For 8 crystals of three elements, the net spin moments per atom below were calculated with optB86b-vdW using VASP 6.6.1. The structures used here are those relaxed with LDA. Unlike the other columns, the mean atomic mass comes from the formula alone.

| crystal | net moment per atom (μB) | mean atomic mass (u) |
|---|---|---|
| Co4Ni3Cu (Pmmm) | 1.042 | 59.42 |
| V2Mn2O7 (C2/m) | 0.909 | 29.43 |
| MnCoP (Pnma) | 0.899 | 48.28 |
| Co4CuAg3 (P-6m2) | 0.806 | 77.86 |
| Co2CuAg (Pmm2) | 0.796 | 72.32 |
| Co4Cu3Ag (P-6m2) | 0.766 | 66.78 |
| MnNiP (Pnma) | 0.630 | 48.20 |
| MnCuP (Pnma) | 0.379 | 49.82 |

No clear link between net spin moment per atom and mean atomic mass appears here. The 3 crystals that contain phosphorus have a mean net spin moment per atom of 0.636 μB, the others one of 0.864 μB. Of these crystals, Co4Ni3Cu has the largest net spin moment per atom, at 1.042 μB, and MnCuP the smallest net spin moment per atom, at 0.379 μB.